**Table: volume per atom, formation energy and density of crystals that contain tin**

We look at 16 crystals that contain tin. Their volume per atom, formation energy and density were calculated with PBEsol. The code was VASP 6.6.1. Note on the mass column: it is taken from the formula, not from the calculations.

```
crystal              volume per atom (Å³)  mean atomic mass (u)  formation energy (eV/atom)  density (g/cm³)
MgSnO3 (R3c)                       11.197                  38.2                      −2.204              5.7
MnSnO3 (R3c)                       11.719                  44.3                      −1.573              6.3
SiSnC (Cm)                         16.577                  52.9                       0.508              5.3
ZnSnO2 (I4_1/amd)                  13.146                  54.0                      −1.049              6.8
Ba2SnS3 (P-3m1)                    29.155                  81.6                      −1.542              4.6
Ni4AgAuSn2 (R3m)                   14.471                  97.1                       0.025             11.1
Sn2PbSeS2 (Cmcm)                   25.225                  98.0                      −0.471              6.4
CuPd2Sn (Heusler)                  15.125                  98.8                      −0.418             10.8
CdSn2As2 (R-3m)                    24.021                  99.9                      −0.071              6.9
CoCu2Ag3Sn6 (P-3m1)                19.914                 101.8                      −0.019              8.5
Ag12SnSb3 (Fmm2)                   18.500                 111.2                      −0.004             10.0
AgSn (P3m1)                        21.350                 113.3                       0.067              8.8
In3AgSn (Cm)                       23.742                 114.2                       0.019              8.0
Sn8Te7S (Pmmm)                     30.106                 117.2                      −0.294              6.5
SnPb2TeSe2 (Immm)                  29.223                 136.4                      −0.440              7.8
Hf5GaSn3 (P6_3/mcm)                20.133                 146.5                      −0.563             12.1
```

Sn8Te7S has the largest volume per atom, at 30.106 Å³. MgSnO3 has the smallest, at 11.197 Å³. Crystals with a higher mean atomic mass mostly have a larger volume per atom as well. The tendency does not hold for Ag12SnSb3 and Ba2SnS3. The mean atomic mass is 111.2 u for Ag12SnSb3 and 81.6 u for Ba2SnS3. The volume per atom is 18.500 Å³ for Ag12SnSb3 and 29.155 Å³ for Ba2SnS3, so smaller for Ag12SnSb3. Group the crystals. 3 of them contain oxygen, with a mean volume per atom of 12.021 Å³. The others give a mean of 22.119 Å³. These results say nothing about whether each crystal can be made. Some of them exist only on paper.